**Results for crystals of space group Cmmm: minimum direct gaps**

The minimum direct gaps reported here for 11 crystals of space group Cmmm are calculated values. They were obtained with VASP 6.6.1, using LAK. Structural relaxation was carried out with r2SCAN before the calculations reported here. The mean atomic mass is given for reference and is derived from the chemical formula alone.

| crystal | minimum direct gap (eV) | mean atomic mass (u) |
|---|---|---|
| Mg5ZnO6 | 5.07 | 23.57 |
| TiGeO4 | 1.89 | 30.75 |
| Sc7InN8 | 0.86 | 33.85 |
| SiGe2SnO8 | 3.00 | 35.00 |
| BaSrZr2O6 | 4.12 | 50.34 |
| HfGeO4 | 2.55 | 52.52 |
| ZrHfO4 | 4.23 | 55.62 |
| Zr2SnPb3O9 | 3.27 | 71.12 |
| HfTi2Pb3S9 | 0.77 | 78.96 |
| ZrHf2Pb3O9 | 3.11 | 80.92 |
| Bi4TeSeO4 | 1.48 | 110.65 |

The minimum direct gap ranges from 0.77 eV for HfTi2Pb3S9 to 5.07 eV for Mg5ZnO6. When the crystals are compared by minimum direct gap, no consistent trend in the mean atomic mass is observed. Among the crystals in the table, 4 contain zirconium. Their mean minimum direct gap is 3.68 eV, while that of the others is 2.23 eV.